Worked example on crystals that contain tantalum: mean nearest-neighbour distance and density

We calculated the mean nearest-neighbour distance and density for 11 crystals that contain tantalum with SevenNet-0 in SevenNet. The results are given in the table. The column for mean atomic mass did not come from the calculations. It was worked out from the formula.

```
crystal	mean atomic mass (u)	mean nearest-neighbour distance (Å)	density (g/cm³)
TaAlO4 (I4_1md)	45	1.921	7.110
TaBiO4 (I4_1/a)	76	1.987	9.164
LaTa3O9 (C2/m)	64	2.017	7.316
Y2TaNbO8 (P1)	48	2.045	6.485
NaLiTa2O6 (Cmmm)	49	2.086	6.786
Sr2TiTaO6 (P4/mmm)	50	2.170	6.411
TiTa5C6 (C2/m)	85	2.213	12.782
TaNb2C3 (Immm)	67	2.238	9.801
TaNbC2 (P4/mmm)	74	2.246	10.901
TaWMoP3 (P3m1)	92	2.474	10.207
Ta6SiGe (Pm-3)	148	2.641	14.407
```

At one end of the range stood Ta6SiGe, with a density of 14.407 g/cm³, the highest density in the table. At the other end stood Sr2TiTaO6, with 6.411 g/cm³. When the crystals were compared by density and by mean atomic mass, a higher density was mostly matched by a higher mean atomic mass.

Comparing TaAlO4 with Sr2TiTaO6 gave a counterexample. The density of TaAlO4, 7.110 g/cm³, was higher than that of Sr2TiTaO6, 6.411 g/cm³, whereas its mean atomic mass, 45 u, was lower than the 50 u found for Sr2TiTaO6. We found Sr2TiTaO6 to be less dense than TaAlO4 even though its atoms were heavier. Its volume per atom was 13.0 Å³, compared with 10.6 Å³ for TaAlO4. Because density is the mean atomic mass divided by this volume, the larger volume of Sr2TiTaO6 accounted for the result. For the 6 entries that contain oxygen, the mean density came to 7.212 g/cm³, whereas the other entries gave 11.620 g/cm³.